**Fermi velocity and density of states near the Fermi level across crystals of three elements**

The table below collects the Fermi velocity and density of states near the Fermi level for 10 crystals of three elements, computed with PBE in FLEUR. One thing to keep in mind is that the structures were relaxed beforehand with a different method, PBEsol. Unlike the other columns, the mean atomic mass follows from the formula alone.

\begin{tabular}{lrrrr}
\hline
crystal & structure & mean Fermi velocity (×10⁵ m/s) & mean atomic mass (u) & DOS within 0.2 eV of the Fermi level (states/eV per atom) \\
\hline
TiAlN2 & P-4m2 & 3.1 & 25.72 & 0.555 \\
TaNbC2 & Imm2 & 3.3 & 74.47 & 0.806 \\
AlCo2Pt & Pmmm & 2.4 & 84.98 & 1.139 \\
ZrNbN2 & P3m1 & 2.9 & 53.04 & 0.708 \\
PdPtSi & half-Heusler & 6.4 & 109.86 & 0.457 \\
PdPtTe2 & P-3m1 & 5.8 & 139.18 & 0.511 \\
CoCu2Mo & P4mm & 3.2 & 70.49 & 0.732 \\
Al2RhMo & P4/mmm & 5.7 & 63.21 & 0.567 \\
Al2CuAg & P2/m & 8.7 & 56.34 & 0.320 \\
NbCo2Mo & Cmmm & 4.1 & 76.68 & 0.929 \\
\hline
\end{tabular}

There's a trend here: go to a higher Fermi velocity and the density of states near the Fermi level tends to be lower. Not every pair fits. With 4.1 ×10⁵ m/s, NbCo2Mo has a higher Fermi velocity than TiAlN2 (3.1 ×10⁵ m/s), and still its density of states near the Fermi level of 0.929 states/eV per atom is higher than that of TiAlN2, 0.555 states/eV per atom.

Next, TaNbC2 and ZrNbN2 give us one more exception. Even though TaNbC2 has the higher Fermi velocity (3.3 ×10⁵ m/s, compared with 2.9 ×10⁵ m/s for ZrNbN2), the density of states near the Fermi level of TaNbC2 is higher, at 0.806 states/eV per atom against 0.708 states/eV per atom. Averaging the density of states near the Fermi level over the 3 crystals that contain cobalt gives 0.933 states/eV per atom. Over the others it gives 0.561 states/eV per atom. Nothing in the table has a density of states near the Fermi level above that of AlCo2Pt, 1.139 states/eV per atom, or below that of Al2CuAg, 0.320 states/eV per atom.